### Table of maximum gap near the Fermi level and change in volume per atom: point defects in crystals that contain nitrogen

The maximum gap near the Fermi level and change in volume per atom of 15 point defects in crystals that contain nitrogen were computed with VASP, using LAK, and are shown in the following table.

```
crystal     crystal structure                      defect  max. gap near the Fermi level (eV)  change in volume (%)
SrSi6N8                  Imm2  Ge-doped, cell of 30 atoms                               1.889                   6.8
Si3N4                   I-43d  Bi-doped, cell of 28 atoms                               2.019                   6.7
YN                  rock salt   P-doped, cell of 32 atoms                               0.653                   3.4
Al5GaN6                    Cm                     16.7% C                               3.204                   2.7
Ge3N4                  P6_3/m                    16.7% Ag                               0.766                   1.5
GaN                  wurtzite   O-doped, cell of 36 atoms                               2.200                   1.4
Al2GaN3                P6_3mc  Ge-doped, cell of 48 atoms                               3.349                   1.3
GaAl3N4                  P3m1  Ge-doped, cell of 32 atoms                               3.460                   1.2
SiGeSnN4                   Pm  Ga-doped, cell of 28 atoms                               1.770                   1.1
BaSi6N8                  Imm2   C-doped, cell of 30 atoms                               2.002                   1.0
Sc2Al3GaN6               Amm2   O-doped, cell of 24 atoms                               2.554                   0.6
Ga2InN3                    R3  Cd-doped, cell of 24 atoms                               1.284                   0.4
ScAl2InN4                R-3m                    12.5% Si                               1.962                  −0.8
Al2PN                     R3m                       25% S                               0.429                  −1.0
Al3In2N5                 R-3m  Ti-doped, cell of 40 atoms                               1.991                  −1.2
```

No crystal in the table exceeds the change in volume per atom of Ge-doped SrSi6N8, which is 6.8 %, and none falls below that of Ti-doped Al3In2N5, which is −1.2 %. In this table, the change in volume per atom and the maximum gap near the Fermi level show no clear relation. The mean change in volume per atom is 3.9 % for the 4 crystals that contain silicon and 0.9 % for all others.